Crystals that contain oxygen: computed mean nearest-neighbour distance, density and band gap

Below you will find mean nearest-neighbour distance, density and band gap of 10 crystals that contain oxygen. The numbers come from PBEsol calculations run in VASP. The mean atomic mass column is worked out from the formula and is not an output of the calculations. Whether all of these crystals can be made is not something these calculations reveal, and some of them have only been described on paper.

```
crystal     structure  mean nearest-neighbour distance (Å)  density (g/cm³)  band gap (eV)  mean atomic mass (u)
CaTi4P6O24        R-3                                 1.60              2.9          2.926                    23
AlFeAs2O6         R3m                                 1.85              4.5          0.644                    33
MnSn2O4        I4/mmm                                 2.05              6.8          0.000                    51
BaSr2PbO       P4/mmm                                 2.83              6.2          0.000                   107
BaTi2PbO6         R3m                                 2.03              7.1          2.277                    54
Li4TiO4          Cmcm                                 1.88              2.6          4.673                    16
LaTaO4           C2/m                                 2.00              6.4          3.621                    64
MgBi2O6          C2/m                                 2.03              7.2          0.000                    60
La2NiBiO6      P4/mmm                                 2.12              7.8          0.000                    64
Li2TiMoO6          R3                                 1.86              4.2          2.574                    25
```

The 4 crystals that contain titanium have a mean band gap of 3.112 eV, against 0.711 eV for the rest. Sorting by band gap mostly sorts by density in reverse: crystals with a larger band gap generally show a lower density. BaTi2PbO6 and BaSr2PbO are a case where it does not hold. BaTi2PbO6 has 2.277 eV for band gap and BaSr2PbO has 0.000 eV, yet the density of BaTi2PbO6 is higher, at 7.1 g/cm³ against 6.2 g/cm³.